Using VASP 6.6.1 and PBEsol, the elastic constant C12 and lattice parameter a were calculated for 17 crystals of the CsCl type. The results are tabulated below.

```
crystal  C12 (GPa)   a (Å)
HfOs         146.2  3.2194
MnCo         168.5  2.8081
LuIr         166.8  3.3156
CoCu         197.7  2.7905
TiPt         222.7  3.1399
TiAu         149.8  3.2217
NbMo         148.1  3.1930
LaZn          43.2  3.6878
MnFe         218.2  2.7721
MnRh         163.0  2.9876
KCl            6.8  3.7397
CsAu          11.4  4.1659
AuPd         181.6  3.1605
ZnIn          55.6  3.4354
InGe          64.7  3.5204
FeSn         112.7  3.0841
CoGe         156.6  2.8812
```

Crystals with a higher elastic constant C12 tend to have a smaller lattice parameter a, although the trend is not without exceptions. One departure concerns LuIr and FeSn. The elastic constant C12 is 166.8 GPa for LuIr and 112.7 GPa for FeSn, while the lattice parameter a is 3.3156 Å and 3.0841 Å respectively, so the lattice parameter a of LuIr is larger despite the higher elastic constant C12. The lattice parameter a is largest for CsAu and smallest for MnFe, with values of 4.1659 Å and 2.7721 Å respectively.